# Minimum direct gap, ionisation energy and electron affinity across films that contain sodium

Here are 18 films that contain sodium with their minimum direct gap, ionisation energy and electron affinity. These values come from HSE06@PBE calculations run in GPAW 26.7.0. Before these calculations, the structures had been relaxed with a different method, r2SCAN.

```
crystal         crystal structure    film  minimum direct gap (eV)  ionisation energy (eV)  electron affinity (eV)
NaBiS2(11-20)                R-3m  16.3 Å                     2.28                    5.28                   3.025
NaS(11-20)               P6_3/mmc  11.2 Å                     2.33                    4.79                   2.503
Na3BiO4(100)                I-42m  13.1 Å                     2.38                    7.15                   4.801
KNaTe(001)                   Pnma   9.2 Å                     2.51                    3.96                   1.456
NaTaN2(11-20)                R-3m   9.3 Å                     2.62                    4.52                   1.907
Na2Se(110)           antifluorite   9.7 Å                     2.96                    5.25                   2.349
Na3SbS4(001)                I-43m  17.8 Å                     3.10                    6.90                   3.795
Na2HfZnO4(010)               C2/m   7.8 Å                     3.39                    5.44                   2.208
NaLaO2(11-20)                R-3m   7.2 Å                     3.86                    4.84                   1.087
NaHO(010)                  P2_1/m  15.2 Å                     4.26                    5.43                   1.295
Na5LiC6(010)                 Imm2  12.1 Å                     4.66                    5.62                   0.964
Na2PtH6(110)                Fm-3m  10.2 Å                     4.68                    6.94                   2.274
NaH(001)                rock salt  14.3 Å                     4.76                    4.92                   0.828
NaReO4(001)                I4_1/a  11.5 Å                     5.17                    9.22                   4.052
NaBiF6(001)                 Fm-3m  13.0 Å                     5.26                   11.79                   6.534
NaCNO(11-20)                  R3m   6.9 Å                     5.98                    7.25                   1.342
NaCl(001)               rock salt   8.4 Å                     6.37                    7.74                   1.369
NaF(110)                rock salt  11.3 Å                     6.98                    8.05                   1.068
```

The minimum direct gap ranges from 2.28 eV for NaBiS2(11-20) up to 6.98 eV for NaF(110). Looking down the columns, crystals with a larger minimum direct gap usually also show a higher ionisation energy.

For NaH(001) and Na3BiO4(100), the minimum direct gap is 4.76 eV and 2.38 eV, and the ionisation energy is 4.92 eV and 7.15 eV. Here the crystal with the larger minimum direct gap has the lower ionisation energy, against the tendency. Splitting the table helps here: 3 crystals contain sulfur, with a mean minimum direct gap of 2.57 eV, while the others average 4.39 eV.